We calculated Poisson's ratio and volume per atom for 13 crystals of three elements with PBEsol. GPAW was used for all runs. The results are listed below.

```
crystal	structure	Poisson's ratio	volume per atom (Å³)
RbYS2	R-3m	0.2437	26.4
InCuPb2	P4/mmm	0.4239	23.9
Li2AlPt	F-43m	0.3059	13.6
Al2HgTe4	I-4	0.2599	31.6
Mg3ZnSe4	P-43m	0.3503	25.2
RbBiSe2	R-3m	0.2634	31.3
Zn3TeSe2	I-4m2	0.3041	24.1
Al4SbAs3	P-43m	0.2700	24.4
AgPd2Bi	Heusler	0.4133	17.7
Y4BiAs3	Pm-3m	0.2361	25.4
Mg3CdTe4	P-43m	0.3545	33.4
WTeO6	P4mm	0.2511	13.5
AlInP2	R3m	0.2865	22.8
```

We find no clear trend of the volume per atom with the Poisson's ratio in this set. The Poisson's ratio is 0.3503 for Mg3ZnSe4 and 0.3545 for Mg3CdTe4, almost equal. The volume per atom, however, is 25.2 Å³ and 33.4 Å³. For InCuPb2 the Poisson's ratio is 0.4239, the highest value here. For Y4BiAs3 it is 0.2361, the lowest value.